### Calculated density and volume per atom across crystals of space group Immm that contain oxygen

Below are calculated density and volume per atom for 9 crystals of space group Immm that contain oxygen. The calculations used SevenNet-l3i5 and ran in SevenNet. The mean atomic mass is not a calculated result. It follows directly from each formula.

```
crystal,density (g/cm³),volume per atom (Å³),mean atomic mass (u)
Mo3PbO8,6.6,13.1,51.92
Ca2CuO3,4.1,12.8,31.95
Mg2SnO3,5.0,12.0,35.89
Ti2NbVO8,4.6,11.2,30.63
Ti3NbO8,4.5,11.1,30.37
Ti3TaO8,5.6,11.1,37.71
Li2PdO2,4.7,10.8,30.46
Ti3VO8,4.2,10.6,26.88
V3CrO8,4.4,10.4,27.73
```

There is a clear trend. A higher mean atomic mass tends to come with a larger volume per atom. A few crystals may break it. The tendency does not hold for Ti3TaO8 and Ca2CuO3. With 37.71 u against 31.95 u, Ti3TaO8 has the higher mean atomic mass, but with 11.1 Å³ against 12.8 Å³, its volume per atom is smaller.